### Table of band gaps for crystals that contain arsenic

This table reports the band gaps of 9 crystals that contain arsenic, calculated with HSE06@PBE using GPAW 26.7.0. Structural relaxation had been carried out separately with PBE, prior to the calculations reported here. As for the mean atomic mass, it is fixed by the formula and does not depend on the calculations.

| crystal | mean atomic mass (u) | band gap (eV) |
|---|---|---|
| GaIn2AsP2 (P3m1) | 72.71 | 0.822 |
| GaInAsP (P1) | 72.61 | 0.841 |
| AlGaIn2As2P2 (P1) | 67.27 | 1.211 |
| Ga4As3P (I-42m) | 66.83 | 1.212 |
| Al4GaIn2As6P (Cm) | 63.41 | 1.582 |
| NaAlAsI (Fmmm) | 62.95 | 1.844 |
| Na2AgAs (Cmcm) | 57.19 | 1.231 |
| Al3Ga3AsP5 (Pmm2) | 43.33 | 2.126 |
| LiBeAs (P4/nmm) | 30.29 | 1.656 |

Crystals with a larger band gap tend to have a lower mean atomic mass. One deviation concerns Al4GaIn2As6P and Na2AgAs, where the band gap is larger for Al4GaIn2As6P (1.582 eV, compared with 1.231 eV for Na2AgAs) but the mean atomic mass of Al4GaIn2As6P (63.41 u) is higher than that of Na2AgAs (57.19 u).